We ran PBEsol calculations in VASP 6.6.1 for 12 crystals that contain palladium, and the table shows the resulting net spin moment per atom, mean nearest-neighbour distance and density. The mean atomic mass column needs no calculation of its own, since the formula fixes it.

\begin{tabular}{lrrrrr}
\hline
crystal & structure & net moment per atom (μB) & mean atomic mass (u) & mean nearest-neighbour distance (Å) & density (g/cm³) \\
\hline
FeCoNiPd & Pm & 1.3 & 70.0 & 2.4424 & 9.85 \\
CoNi2Pd & R3m & 0.8 & 70.7 & 2.4637 & 10.10 \\
Mn2NiPd3Ge3 & Amm2 & 0.8 & 78.4 & 2.5140 & 9.33 \\
MnFe2Ni2Pd3 & Amm2 & 1.5 & 75.4 & 2.5452 & 9.82 \\
MnFeCo3Pd3 & P2/m & 1.5 & 75.9 & 2.5560 & 10.05 \\
EuAl9PdRh & P-6m2 & 0.6 & 50.3 & 2.5804 & 4.55 \\
FeCoPd4 & Cm & 1.0 & 90.1 & 2.5857 & 11.05 \\
NiPd2Rh & Pmm2 & 0.4 & 93.6 & 2.5937 & 11.62 \\
CoPd3 & P4/mmm & 0.7 & 94.5 & 2.6043 & 11.34 \\
Fe2Pd9Pt & P4/mmm & 0.8 & 105.4 & 2.6768 & 12.32 \\
EuPd2 & cubic Laves & 2.3 & 121.6 & 2.8656 & 10.76 \\
NdCdPd & P-62m & 1.2 & 121.0 & 2.8918 & 9.03 \\
\hline
\end{tabular}

The net spin moment per atom spans from 0.4 μB for NiPd2Rh up to 2.3 μB for EuPd2. If you compare density with net spin moment per atom row by row, no consistent trend shows up.